**Density of states near the Fermi level and mean nearest-neighbour distance of crystals that contain silver**

We ran PBE calculations in the unnamed plane-wave code on 8 crystals that contain silver, and what you see in the table are the resulting density of states near the Fermi level and mean nearest-neighbour distance. The mean atomic mass is set by the formula alone, and the calculations don't enter into it.

```
crystal      structure  DOS within 0.2 eV of the Fermi level (states/eV per atom)  mean nearest-neighbour distance (Å)  mean atomic mass (u)
GdAgHgPt         F-43m                                                        0.6                                 3.02                 165.2
CoAgSi2         Pmn2_1                                                        0.4                                 2.35                  55.7
CoAgGe2         Pmn2_1                                                        0.5                                 2.45                  78.0
AgPtSnSb        Pmn2_1                                                        0.5                                 2.78                 135.9
Ga4Ag3            Amm2                                                        0.3                                 2.78                  86.1
Co3Ag3Sn2         R-3m                                                        0.8                                 2.59                  92.2
Ni2CuAg3Sn2      P-4m2                                                        0.4                                 2.75                  92.7
AlAg6Pb           Pmm2                                                        0.3                                 2.89                 110.2
```

A crystal with a larger mean nearest-neighbour distance here usually also has a higher mean atomic mass, though it isn't a strict rule. If you compare Ga4Ag3 with Ni2CuAg3Sn2, it goes against the trend. Ga4Ag3 has the larger mean nearest-neighbour distance (2.78 Å against 2.75 Å), and still its mean atomic mass (86.1 u) is lower than that of Ni2CuAg3Sn2 (92.7 u).